This table summarises the Poisson's ratio, longitudinal speed of sound and elastic constant C12 of 16 crystals that contain phosphorus. Each value comes from an LDA calculation run in the unnamed code.

| crystal | Poisson's ratio | longitudinal speed of sound (km/s) | C12 (GPa) |
|---|---|---|---|
| Ga4PN3 (P-43m) | 0.2708 | 6.93 | 121 |
| InP (wurtzite) | 0.2968 | 4.86 | 52 |
| Al4PN3 (P-43m) | 0.2755 | 9.54 | 127 |
| In4PN3 (P-43m) | 0.3351 | 5.25 | 100 |
| Al2AsP (P3m1) | 0.2729 | 6.71 | 53 |
| Ga2AsP (P3m1) | 0.2435 | 5.52 | 48 |
| In4As3P (P-43m) | 0.3024 | 4.24 | 50 |
| In4SbP3 (P-43m) | 0.2990 | 4.42 | 50 |
| Li3PSe4 (I-42m) | 0.3722 | 3.54 | 27 |
| BiPS4 (I-4) | 0.3874 | 3.30 | 44 |
| In4Sb3P (P-43m) | 0.3080 | 3.77 | 41 |
| ScPO4 (I-4) | 0.4214 | 8.08 | 79 |
| InPS4 (I-4) | 0.2779 | 3.72 | 10 |
| AlGa4In3P8 (R3m) | 0.2708 | 5.68 | 51 |
| Ga2AsP (R3m) | 0.2435 | 5.52 | 49 |
| Al2AsP (R3m) | 0.2728 | 6.71 | 53 |

The elastic constant C12 ranges from 10 GPa for InPS4 to 127 GPa for Al4PN3. There is a broad tendency for a higher elastic constant C12 to go with a higher longitudinal speed of sound.

Compare In4PN3 with AlGa4In3P8: the former has the higher elastic constant C12, at 100 GPa against 51 GPa, but its longitudinal speed of sound of 5.25 km/s is lower than the 5.68 km/s of AlGa4In3P8. In the series Al4PN3 127 GPa, Ga4PN3 121 GPa, In4PN3 100 GPa, where only one element changes down a group, the elastic constant C12 falls at every step. Averaged over the 3 crystals that contain nitrogen, the elastic constant C12 is 116 GPa. The remaining crystals average 47 GPa.